**Maximum atomic spin moment, work function and density of states near the Fermi level for films that contain iron**

For 7 films that contain iron, the maximum atomic spin moment, work function and density of states near the Fermi level below were calculated with r2SCAN+rVV10 using VASP. The crystal structures were relaxed beforehand with PBE.

```json
[
  {"crystal": "Nb5Fe2(001)", "crystal structure": "–", "film": "12 Å, Fe at the surface", "max. spin moment of an atom (μB)": 2.877, "work function (eV)": 4.3, "DOS within 0.2 eV of the Fermi level (states/eV per atom)": 1.03},
  {"crystal": "MnFeNi4Si2(110)", "crystal structure": "–", "film": "8 Å, Fe at the surface", "max. spin moment of an atom (μB)": 3.669, "work function (eV)": 4.8, "DOS within 0.2 eV of the Fermi level (states/eV per atom)": 0.64},
  {"crystal": "Fe3Co2Ni(010)", "crystal structure": "Cmmm", "film": "5.8 Å", "max. spin moment of an atom (μB)": 3.141, "work function (eV)": 4.9, "DOS within 0.2 eV of the Fermi level (states/eV per atom)": 0.80},
  {"crystal": "Fe4Co(001)", "crystal structure": "I4/mmm", "film": "7.1 Å", "max. spin moment of an atom (μB)": 3.149, "work function (eV)": 3.8, "DOS within 0.2 eV of the Fermi level (states/eV per atom)": 1.07},
  {"crystal": "Fe3Co(110)", "crystal structure": "Fm-3m", "film": "4.0 Å", "max. spin moment of an atom (μB)": 2.936, "work function (eV)": 4.7, "DOS within 0.2 eV of the Fermi level (states/eV per atom)": 0.77},
  {"crystal": "Fe3Ni2(001)", "crystal structure": "C2/m", "film": "16.5 Å", "max. spin moment of an atom (μB)": 2.969, "work function (eV)": 4.6, "DOS within 0.2 eV of the Fermi level (states/eV per atom)": 0.80},
  {"crystal": "Fe2As(100)", "crystal structure": "P4/nmm", "film": "5.5 Å", "max. spin moment of an atom (μB)": 2.859, "work function (eV)": 4.7, "DOS within 0.2 eV of the Fermi level (states/eV per atom)": 0.49}
]
```

In this table, the density of states near the Fermi level does not follow the maximum atomic spin moment in any clear way. The maximum atomic spin moment of Nb5Fe2(001) (2.877 μB) nearly matches that of Fe2As(100) (2.859 μB), while the density of states near the Fermi level differs clearly, 1.03 states/eV per atom against 0.49 states/eV per atom.